Listed here are density and volume per atom for 7 crystals of four elements. They were obtained from calculations with the chgnet package at the CHGNet 0.3.0 level.

```
crystal,structure,density (g/cm³),volume per atom (Å³)
TiAg2WO6,R3,7.460,12.097
Sc2AlIn2N5,C2/m,5.995,11.539
HfTi2MoO8,Cmmm,5.961,11.564
NiCuSe2S2,P2/m,5.487,17.366
AlIn2SbP2,Imm2,4.512,27.007
YCd4PO4,P4/mmm,6.273,16.770
ZnCdSeS,Pmm2,4.849,24.729
```

TiAg2WO6 has the highest density in this set (7.460 g/cm³). The lowest value is that of AlIn2SbP2 (4.512 g/cm³). Crystals with a larger volume per atom tend to have a lower density, though not in every case.

TiAg2WO6 and Sc2AlIn2N5 do not follow this tendency. TiAg2WO6 has the larger volume per atom (12.097 Å³ against 11.539 Å³), but its density (7.460 g/cm³) is higher than that of Sc2AlIn2N5 (5.995 g/cm³). Despite its larger volume per atom, TiAg2WO6 has the higher density. Its atoms are heavier on average (54 u against 42 u for Sc2AlIn2N5), and density is mean atomic mass divided by volume per atom. For the 3 crystals in the table that contain oxygen, the density averages 6.565 g/cm³. The remaining crystals average 5.211 g/cm³.